**Calculated substitution energy and distance to the site's neighbours of bismuth-doped crystals**

Below are the substitution energy and distance to the site's neighbours of 7 bismuth-doped crystals. All values were calculated with MACE-MPA-0+D3(BJ) in MACE.

| crystal | crystal structure | defect | substitution energy (eV) | mean distance to neighbours (Å) |
|---|---|---|---|---|
| HfSeS | P-3m1 | Bi-doped, cell of 36 atoms | 4.2 | 2.871 |
| W2SeS3 | P3m1 | Bi-doped, cell of 24 atoms | 5.4 | 2.675 |
| Mo2SeS3 | P-3m1 | Bi-doped, cell of 36 atoms | 1.6 | 2.851 |
| Si3N4 | P31c | Bi-doped, cell of 28 atoms | 7.2 | 2.126 |
| Mg2GeO4 | spinel | Bi-doped, cell of 56 atoms | 2.4 | 2.168 |
| SnSb2Te4 | – | Bi-doped, sheet, cell of 28 atoms | 0.2 | 3.138 |
| WMo3Te2Se6 | P3m1 | Bi-doped, cell of 36 atoms | 0.9 | 2.886 |

Bi-doped SnSb2Te4 had the largest distance to the site's neighbours, 3.138 Å, and Bi-doped Si3N4 the smallest, 2.126 Å. Crystals with a larger distance to the site's neighbours mostly had a lower substitution energy. Bi-doped HfSeS and Bi-doped Mo2SeS3 went against this. Bi-doped HfSeS had the larger distance to the site's neighbours, 2.871 Å against 2.851 Å, but its substitution energy, 4.2 eV, was higher than the 1.6 eV of Bi-doped Mo2SeS3. Across the table, the 4 crystals that contain selenium had a mean distance to the site's neighbours of 2.821 Å, and the others one of 2.477 Å. The distance to the site's neighbours of Bi-doped HfSeS (2.871 Å) was close to that of Bi-doped WMo3Te2Se6 (2.886 Å), yet their substitution energy differed clearly, 4.2 eV against 0.9 eV.

We considered neutral defects only, and their energies refer to the pure elements as the source and sink of atoms.